The table below lists maximum atomic spin moments for 14 crystals of three elements, calculated with PBE in the unnamed plane-wave code. The structures used were those relaxed previously with PBEsol, a separate method. Mean atomic masses follow from the formulas alone and are not part of the computed results.

| crystal | structure | max. spin moment of an atom (μB) | mean atomic mass (u) |
|---|---|---|---|
| NbVO4 | Cmmm | 1.2 | 34.64 |
| LiVSe2 | R-3m | 1.8 | 53.96 |
| MnFeNi2 | Pmmm | 2.8 | 57.04 |
| MnGaNi2 | Heusler | 3.2 | 60.51 |
| BaTiGa4 | P6/mmm | 0.7 | 77.35 |
| Fe6PdPt | P4/mmm | 2.7 | 79.57 |
| BaMnGe2 | I4/mmm | 2.5 | 84.38 |
| Mn2NiIr | C2/m | 2.3 | 90.20 |
| Mn2CuIr | C2/m | 2.6 | 91.41 |
| Ga2FeTe4 | P-42m | 3.0 | 100.81 |
| BaMnSb2 | I4/mmm | 3.6 | 108.95 |
| BaMn2Bi2 | I4/mmm | 3.7 | 133.03 |
| MnFePt6 | I4/mmm | 3.7 | 160.16 |
| FeCoPt6 | I4/mmm | 3.2 | 160.66 |

In general, the maximum atomic spin moment is larger where the mean atomic mass is higher. Mn2CuIr and MnGaNi2 do not follow the tendency. The mean atomic mass is 91.41 u for Mn2CuIr and 60.51 u for MnGaNi2, so higher for Mn2CuIr, while the maximum atomic spin moment of Mn2CuIr (2.6 μB) is smaller than that of MnGaNi2 (3.2 μB). A mean maximum atomic spin moment of 3.0 μB is found for the 8 crystals that contain manganese, and one of 2.1 μB for the others.